**Computed density of states near the Fermi level, formation energy, density and volume per atom of crystals that contain niobium**

The data set covers 13 crystals that contain niobium. For each crystal it gives density of states near the Fermi level, formation energy, density and volume per atom, calculated with PBE using CP2K.

| crystal | DOS within 0.2 eV of the Fermi level (states/eV per atom) | formation energy (eV/atom) | density (g/cm³) | volume per atom (Å³) |
|---|---|---|---|---|
| SrSc2NbO6 (R32) | 0.52 | -2.8901 | 4.6 | 13.1 |
| TaNb3N4 (C2/m) | 0.40 | -1.0595 | 9.9 | 10.8 |
| Ta4NbC5 (I4/mmm) | 0.32 | -0.7080 | 13.1 | 11.1 |
| Ta2NbC3 (Immm) | 0.32 | -0.6814 | 12.1 | 11.2 |
| TaNbC2 (Pmma) | 0.38 | -0.5658 | 11.0 | 11.2 |
| Nb4ZnPbC2 (P-6m2) | 0.50 | -0.3286 | 8.7 | 15.9 |
| NbAl2Ni (I-4m2) | 0.86 | -0.2787 | 5.8 | 14.8 |
| Ti3Nb3SnSb (R3) | 1.45 | -0.2538 | 7.4 | 18.5 |
| NbMoGe4 (P4/mmm) | 0.34 | -0.2014 | 8.2 | 16.2 |
| Nb3V3Mn2 (R3m) | 1.07 | -0.0386 | 7.8 | 14.4 |
| TaNbSi (P3m1) | 0.49 | -0.0347 | 9.4 | 17.7 |
| TiNb3 (P2/m) | 1.57 | 0.0056 | 7.6 | 17.9 |
| Ti5Nb (Pmm2) | 1.22 | 0.0203 | 5.3 | 17.4 |

Crystals with a higher density of states near the Fermi level mostly have a lower density. TiNb3 and SrSc2NbO6 run against this tendency. The density of states near the Fermi level of TiNb3 is higher, at 1.57 states/eV per atom against 0.52 states/eV per atom. Yet its density is higher, at 7.6 g/cm³ against 4.6 g/cm³.

The density ranges from 4.6 g/cm³ for SrSc2NbO6 to 13.1 g/cm³ for Ta4NbC5. For the 5 crystals that contain tantalum, the density averages 11.1 g/cm³. For all others it averages 6.9 g/cm³.

The densities here are likely slightly low. PBE usually overestimates volumes by a small amount.